Crystals that contain tungsten: Poisson's ratio, density, bulk modulus and Young's modulus

The following table gives the Poisson's ratio, density, bulk modulus and Young's modulus of 10 crystals that contain tungsten, as calculated with rev-vdW-DF2 in CP2K 2026.2.

| crystal | structure | Poisson's ratio | density (g/cm³) | bulk modulus (GPa) | Young's modulus (GPa) |
|---|---|---|---|---|---|
| TaWTe4 | P-6m2 | 0.2335 | 8.9 | 39.1 | 62 |
| WMo3Te8 | Imm2 | 0.2140 | 7.8 | 39.1 | 67 |
| WSe2 | CdI2 type | 0.2552 | 9.0 | 45.2 | 66 |
| WSeS | P-3m1 | 0.2154 | 8.4 | 55.2 | 94 |
| WO3 | P4/nmm | 0.2631 | 6.9 | 174.0 | 246 |
| WO3 | ReO3 type | 0.2690 | 7.0 | 239.9 | 333 |
| TaW | Cmmm | 0.3541 | 18.1 | 250.6 | 219 |
| WC | wurtzite | 0.3898 | 13.0 | 272.7 | 180 |
| WO2 | rutile | 0.2844 | 10.8 | 299.4 | 389 |
| WN | wurtzite | 0.3877 | 14.0 | 308.6 | 208 |

- A tendency was apparent for the Poisson's ratio to be higher in crystals whose density was higher.
- A comparison of TaWTe4 and WO3 (ReO3 type) gave a contrary result: TaWTe4 had a higher density (8.9 g/cm³, against 7.0 g/cm³ for WO3 (ReO3 type)), but its Poisson's ratio was lower (0.2335, against 0.2690).
- The density was highest for TaW, at 18.1 g/cm³, and lowest for WO3 (P4/nmm), at 6.9 g/cm³.